# Formation energy, volume per atom and maximum atomic spin moment of crystals that contain aluminium

The table contains 7 crystals that contain aluminium together with their formation energy, volume per atom and maximum atomic spin moment, which were calculated with PBEsol in VASP 6.6.1. The column with the mean atomic mass was added from the formulas and was not an output of the calculations.

| crystal | structure | mean atomic mass (u) | formation energy (eV/atom) | volume per atom (Å³) | max. spin moment of an atom (μB) |
|---|---|---|---|---|---|
| Al7Co | P-6m2 | 31 | -0.062 | 15.2 | 0.4 |
| Li2PrAl2 | P4/nmm | 42 | -0.017 | 20.5 | 2.0 |
| NdAlO3 | R-3c | 44 | -3.370 | 10.4 | 2.8 |
| Al2CoCu | P3m1 | 44 | -0.039 | 13.0 | 1.7 |
| Mn2ZnAl | P4/mmm | 51 | -0.075 | 12.7 | 2.5 |
| Al4CoCu2Pt | Cmmm | 61 | -0.508 | 12.9 | 0.5 |
| AlCoNiRh | I-4m2 | 62 | -0.347 | 11.9 | 1.2 |

Li2PrAl2 had the largest volume per atom of all the crystals, 20.5 Å³, whereas the volume per atom of NdAlO3 was the smallest, 10.4 Å³. When the crystals were compared, those with a higher formation energy mostly also had a larger volume per atom. This did not hold for Al2CoCu and Al7Co. The formation energy of Al2CoCu was higher, -0.039 eV/atom against -0.062 eV/atom, yet its volume per atom was smaller, 13.0 Å³ against 15.2 Å³.